Here we look at 12 crystals that contain silicon. The table shows their density and mean nearest-neighbour distance. We calculated these values with WC, using GPAW 26.7.0. The mean atomic mass is not a calculated result. It follows directly from the chemical formula.

```
crystal,density (g/cm³),mean atomic mass (u),mean nearest-neighbour distance (Å)
ZrMoSi3Ge (Amm2),6.3,57,2.698
SrSi2 (P4_132),3.5,48,2.668
Cu7Si (Fm-3m),8.5,59,2.540
MgAl3Si8 (R-3m),2.6,27,2.504
MgAlSi4 (P2/m),2.5,27,2.500
Si3Pb (R3m),5.0,73,2.427
CdCuAgSiSe4 (I-4),5.6,78,2.400
Si7Sn (Amm2),3.0,39,2.379
Fe6SiSn (R-3m),8.4,60,2.375
CoSi (P2_13),6.8,44,2.307
HfSiN2 (P4/mmm),8.9,59,2.216
HfSiO4 (P-6m2),3.2,45,1.706
```

Does the density depend on the mean nearest-neighbour distance here? The table gives no clear sign of it. The mean nearest-neighbour distance is largest for ZrMoSi3Ge. Its value is 2.698 Å. The mean nearest-neighbour distance is smallest for HfSiO4. Its value is 1.706 Å.